**Calculated minimum optical phonon frequency and formation energy for crystals that contain carbon**

For 8 crystals that contain carbon, the minimum optical phonon frequency and formation energy were computed at the LDA level with GPAW. The values are given in the table.

| crystal | structure | min. optical phonon at Γ (cm⁻¹) | formation energy (eV/atom) |
|---|---|---|---|
| TaC | WC type | 516.94 | -0.26 |
| TaSiC2 | P6_3mc | 65.18 | 0.10 |
| Ta4Ge3C | P-43m | -68.90 | 0.72 |
| TaGeC2 | P6_3mc | 47.99 | 0.39 |
| TiSiC2 | P6_3mc | 106.46 | -0.08 |
| HfSiC2 | P-4m2 | 215.06 | 0.04 |
| Ta2NbC3 | P-3m1 | 111.76 | -0.69 |
| Ge3C | R3m | 77.51 | 0.57 |

Of the crystals listed, TaC had the highest minimum optical phonon frequency (516.94 cm⁻¹) and Ta4Ge3C the lowest (-68.90 cm⁻¹). The formation energy tended to fall as the minimum optical phonon frequency rose.

One deviation concerned TaC and Ta2NbC3. Although TaC had the higher minimum optical phonon frequency, with 516.94 cm⁻¹ against 111.76 cm⁻¹, its formation energy (-0.26 eV/atom) was higher than that of Ta2NbC3 (-0.69 eV/atom). The 3 crystals that contain germanium had a mean minimum optical phonon frequency of 18.87 cm⁻¹, compared with 203.08 cm⁻¹ for the others.

Where a negative frequency appeared in the table, it represented an imaginary mode, and the corresponding structure was therefore taken as not stable in this form.